For 12 crystals that contain antimony, effective hole mass, effective electron mass and density were calculated with PBEsol using VASP 6.6.1. The results are given below.

<table>
<tr><th>crystal</th><th>structure</th><th>hole mass (mₑ)</th><th>electron mass (mₑ)</th><th>density (g/cm³)</th></tr>
<tr><td>B2SbP</td><td>P-4m2</td><td>0.238</td><td>0.303</td><td>5.0</td></tr>
<tr><td>KLi2Sb</td><td>Heusler</td><td>0.228</td><td>0.473</td><td>3.2</td></tr>
<tr><td>Al5Sb4P</td><td>Imm2</td><td>0.295</td><td>0.407</td><td>4.0</td></tr>
<tr><td>Al2In3SbAs4</td><td>Cm</td><td>0.067</td><td>0.029</td><td>5.0</td></tr>
<tr><td>K3SbCl6</td><td>Fm-3m</td><td>1.375</td><td>0.632</td><td>2.2</td></tr>
<tr><td>CsMgSb</td><td>P4/nmm</td><td>0.487</td><td>0.284</td><td>4.4</td></tr>
<tr><td>SrCaMg4Sb4</td><td>P2/m</td><td>0.201</td><td>0.285</td><td>4.1</td></tr>
<tr><td>Hf2TlSbO6</td><td>Amm2</td><td>0.699</td><td>0.356</td><td>9.3</td></tr>
<tr><td>Al2GaIn2Sb5</td><td>C2</td><td>0.073</td><td>0.029</td><td>5.1</td></tr>
<tr><td>B4SbAs2P</td><td>R3m</td><td>0.270</td><td>0.321</td><td>5.1</td></tr>
<tr><td>Mn2BiSbSe4I2</td><td>Cm</td><td>0.985</td><td>0.950</td><td>6.4</td></tr>
<tr><td>Al4Ga4SbAs7</td><td>Pm</td><td>0.132</td><td>0.055</td><td>4.6</td></tr>
</table>

Density ranges from 2.2 g/cm³ for K3SbCl6 to 9.3 g/cm³ for Hf2TlSbO6. Sorting the entries by density does not produce any recognizable order in effective electron mass. These results do not establish that all listed crystals can be made, and some of them exist only on paper.